Density of states near the Fermi level and lattice parameter c across crystals of the CdI2 type, calculated values

This memo covers 10 crystals of the CdI2 type. For each one the table gives the density of states near the Fermi level and lattice parameter c, calculated with LDA in SIESTA.

| crystal | DOS within 0.2 eV of the Fermi level (states/eV per atom) | c (Å) |
|---|---|---|
| V2B | 0.72 | 4.488 |
| Mg2Pb | 0.33 | 7.451 |
| Nb2N | 0.37 | 4.784 |
| VS2 | 0.66 | 5.521 |
| V2N | 0.53 | 4.350 |
| CuPt2 | 0.96 | 6.498 |
| Ta2N | 0.35 | 4.790 |
| V2C | 0.55 | 4.450 |
| Ag2F | 0.12 | 5.651 |
| TiS2 | 0.22 | 5.426 |

Of all entries, Mg2Pb shows the largest lattice parameter c (7.451 Å), while V2N shows the smallest lattice parameter c (4.350 Å). There is no consistent pattern linking density of states near the Fermi level to lattice parameter c among these entries. The 4 crystals that contain vanadium have a mean lattice parameter c of 4.702 Å. For the others the mean is 5.767 Å.